What follows is a table of 7 crystals of space group Pbcn. The static permittivity, lattice parameter c, minimum optical phonon frequency and formation energy in it were calculated at the PBEsol level with VASP.

| crystal | static relative permittivity | c (Å) | min. optical phonon at Γ (cm⁻¹) | formation energy (eV/atom) |
|---|---|---|---|---|
| HfO2 | 21.79 | 5.19 | 102.99 | -3.6464 |
| Al2O3 | 11.92 | 4.95 | 204.47 | -3.0632 |
| MgH2 | 11.58 | 4.89 | 177.75 | -0.2125 |
| TiO2 | 65.83 | 4.89 | 147.11 | -3.1515 |
| GeO2 | 14.06 | 4.79 | 188.29 | -1.7564 |
| TaAlO4 | 31.16 | 4.77 | 88.22 | -3.0330 |
| SiO2 | 10.84 | 4.50 | 344.22 | -2.7709 |

In this set, TiO2 has the highest static permittivity, 65.83, and SiO2 the lowest, 10.84. There is a general tendency for the minimum optical phonon frequency to be lower when the static permittivity is higher, but it is a tendency, not a strict rule. For Al2O3 and MgH2, the static permittivity is 11.92 and 11.58, and the minimum optical phonon frequency is 204.47 cm⁻¹ and 177.75 cm⁻¹. Here the crystal with the higher static permittivity has the higher minimum optical phonon frequency, against the tendency.